### How indium-doped crystals that contain germanium compare in density of states near the Fermi level, distance to the site's neighbours and change in volume per atom

None of the numbers below were measured. The density of states near the Fermi level, distance to the site's neighbours and change in volume per atom of these 16 indium-doped crystals that contain germanium were calculated with r2SCAN in the unnamed code.

| crystal | crystal structure | defect | DOS within 0.4 eV of the Fermi level (states/eV per atom) | mean distance to neighbours (Å) | change in volume (%) |
|---|---|---|---|---|---|
| Si6GeC5 | Pmm2 | In-doped, cell of 48 atoms | 0.05 | 2.1872 | 2.2 |
| Si2Ge3Sn | P3m1 | In-doped, cell of 24 atoms | 0.09 | 2.5758 | −0.4 |
| Si2GeSnC2 | P3m1 | In-doped, cell of 36 atoms | 0.11 | 2.1892 | 1.2 |
| Si3Ge3Sn2C2 | R3m | In-doped, cell of 30 atoms | 0.12 | 2.3103 | −0.3 |
| SiGe6C | P3m1 | In-doped, cell of 32 atoms | 0.12 | 2.5274 | 1.4 |
| Ge2Sn | P3m1 | In-doped, cell of 24 atoms | 0.14 | 2.6281 | 1.5 |
| W4Si7Ge | Amm2 | In-doped, cell of 36 atoms | 0.17 | 2.7118 | 1.9 |
| WSiGe | Amm2 | In-doped, cell of 24 atoms | 0.21 | 2.7667 | 1.9 |
| PdPtGe | Pm | In-doped, cell of 27 atoms | 0.25 | 2.7479 | 1.5 |
| Ni2SiGe | P2_1/m | In-doped, cell of 32 atoms | 0.28 | 2.5275 | 2.3 |
| TaGe2 | P6_222 | In-doped, cell of 27 atoms | 0.30 | 2.8527 | 1.5 |
| BaPdSiGe2 | I4mm | In-doped, cell of 25 atoms | 0.35 | 2.7410 | 1.7 |
| Ti3TaSi3Ge | Pmm2 | In-doped, cell of 32 atoms | 0.54 | 2.8602 | 1.1 |
| Ti2SiGe | Pmmm | In-doped, cell of 32 atoms | 0.58 | 2.8714 | 1.7 |
| FeGe | P2_13 | In-doped, cell of 32 atoms | 0.58 | 2.7996 | 2.2 |
| Zr5TaGe4 | P4/m | In-doped, cell of 30 atoms | 0.62 | 2.8671 | 1.4 |

A higher density of states near the Fermi level mostly comes with a larger distance to the site's neighbours. Not every crystal fits. In-doped Ni2SiGe has a density of states near the Fermi level of 0.28 states/eV per atom and In-doped W4Si7Ge one of 0.17 states/eV per atom, so the density of states near the Fermi level of In-doped Ni2SiGe is higher. Yet the distance to the site's neighbours of In-doped Ni2SiGe is smaller: 2.5275 Å against 2.7118 Å. In-doped Si3Ge3Sn2C2 and In-doped Si2Ge3Sn break the pattern too: In-doped Si3Ge3Sn2C2 has the higher density of states near the Fermi level (0.12 states/eV per atom against 0.09 states/eV per atom), yet its distance to the site's neighbours is smaller than that of In-doped Si2Ge3Sn (2.3103 Å against 2.5758 Å). On average, the distance to the site's neighbours is 2.3035 Å for the 4 crystals that contain carbon and 2.7458 Å for the others.